## Computed density of states at the Fermi level and density of states near the Fermi level of films with (001) faces

For 7 films with (001) faces, the density of states at the Fermi level and density of states near the Fermi level were computed at the PBEsol level with VASP 6.6.1. The values are given in the table.

| crystal | crystal structure | film | DOS at the Fermi level (states/eV per atom) | DOS within 0.2 eV of the Fermi level (states/eV per atom) |
|---|---|---|---|---|
| Ni(001) | fcc | 8.7 Å | 1.754 | 1.692 |
| Co3Se4(001) | C2/m | 10.6 Å | 0.880 | 0.911 |
| TaSi2(001) | I4/mmm | 4.1 Å | 0.840 | 0.819 |
| Ti2N(001) | I4_1/amd | 8.8 Å | 0.512 | 0.566 |
| TiAl2(001) | I4_1/amd | 12.1 Å | 0.385 | 0.477 |
| CoPdSi2(001) | P2_1 | 13.8 Å | 0.394 | 0.447 |
| NiSi(001) | P2_13 | 11.2 Å | 0.320 | 0.347 |

Across the table, the density of states near the Fermi level and the density of states at the Fermi level mostly increased together. One deviation concerned TiAl2(001) and CoPdSi2(001). Although TiAl2(001) had the higher density of states near the Fermi level, with 0.477 states/eV per atom against 0.447 states/eV per atom, its density of states at the Fermi level (0.385 states/eV per atom) was lower than that of CoPdSi2(001) (0.394 states/eV per atom). Among these crystals, the density of states at the Fermi level was highest for Ni(001), with 1.754 states/eV per atom, and lowest for NiSi(001), with 0.320 states/eV per atom.